# Table of mean nearest-neighbour distance and density of states near the Fermi level for sheets that contain niobium

I ran PBE+D3(BJ) calculations in VASP for 11 sheets that contain niobium, and the table collects the resulting mean nearest-neighbour distance and density of states near the Fermi level.

| crystal | form | mean nearest-neighbour distance (Å) | DOS within 0.2 eV of the Fermi level (states/eV per atom) |
|---|---|---|---|
| NbCrS4 | 2 layers | 2.3378 | 0.42 |
| NbPtSnS6 | single layer | 2.4295 | 0.35 |
| NbW3Se3S5 | 2 layers | 2.4481 | 0.37 |
| Nb5S8 | 2 layers | 2.4525 | 0.34 |
| Nb2PdSe3S3 | 2 layers | 2.4602 | 0.18 |
| NbW3Se4S4 | single layer | 2.4607 | 0.43 |
| ScNbPS2 | 3 layers | 2.4843 | 0.44 |
| NbTeS | 4 layers | 2.5753 | 1.01 |
| NbSe2 | turned 180°, Se over Se | 2.5967 | 0.89 |
| NbTeSe | turned 180°, Se over a hollow | 2.6613 | 0.97 |
| Nb2Mo2Te5Se3 | single layer | 2.6801 | 0.44 |

If you compare mean nearest-neighbour distances and densities of states near the Fermi level, the crystals with the larger mean nearest-neighbour distances mostly also have the higher densities of states near the Fermi level. Nb2PdSe3S3 and NbCrS4 are a case where the trend breaks. Although Nb2PdSe3S3 has the larger mean nearest-neighbour distance, at 2.4602 Å versus 2.3378 Å, its density of states near the Fermi level is lower, at 0.18 states/eV per atom versus 0.42 states/eV per atom. Of all the entries, Nb2Mo2Te5Se3 comes out with the largest mean nearest-neighbour distance (2.6801 Å) and NbCrS4 with the smallest (2.3378 Å).